Effective electron mass, volume per atom and band gap of crystals that contain oxygen

Calculated with PBE+D3(BJ) in VASP, the effective electron mass, volume per atom and band gap of 17 crystals that contain oxygen are listed here.

\begin{tabular}{lrrrr}
\hline
crystal & structure & electron mass (mₑ) & volume per atom (Å³) & band gap (eV) \\
\hline
MgGe2O5 & Cmcm & 0.292 & 10.96 & 2.23 \\
Mg2ZnO3 & I4/mmm & 0.293 & 9.52 & 2.39 \\
Ag2TeO3 & Pma2 & 0.700 & 14.81 & 1.33 \\
LuScCl2O2 & P4mm & 1.892 & 15.99 & 3.99 \\
Y4TeSeO4 & C2/m & 2.607 & 18.08 & 1.44 \\
AgAuCl2O8 & R3m & 0.502 & 21.33 & 1.34 \\
CuPH2O2 & C2/m & 0.900 & 11.42 & 1.06 \\
MgAl2SiO6 & P-3m1 & 0.467 & 10.16 & 1.41 \\
ZnPb3O4 & I4mm & 0.481 & 19.03 & 1.70 \\
InAgP2O6 & C2 & 0.454 & 13.12 & 1.05 \\
ZnSn3O4 & I4mm & 0.334 & 17.05 & 1.26 \\
InClO & Pmmn & 0.326 & 19.82 & 2.36 \\
Al2SbAsO8 & P222 & 0.503 & 15.19 & 2.50 \\
Nb2PbSb2O9 & I4/mmm & 0.473 & 13.12 & 1.21 \\
MgSn2PbO4 & I4mm & 0.360 & 18.08 & 1.69 \\
SnTeSeO8 & P3m1 & 0.353 & 15.78 & 1.05 \\
ZrV2H2O6 & P-3m1 & 1.499 & 14.62 & 2.56 \\
\hline
\end{tabular}

Of all entries, AgAuCl2O8 has the largest volume per atom (21.33 Å³) and Mg2ZnO3 the smallest (9.52 Å³). Across these crystals, volume per atom and effective electron mass appear unrelated. The 3 crystals that contain chlorine have a mean volume per atom of 19.05 Å³, the others one of 14.35 Å³. LuScCl2O2 and SnTeSeO8 match in volume per atom (15.99 Å³ against 15.78 Å³) but not in effective electron mass (1.892 mₑ against 0.353 mₑ).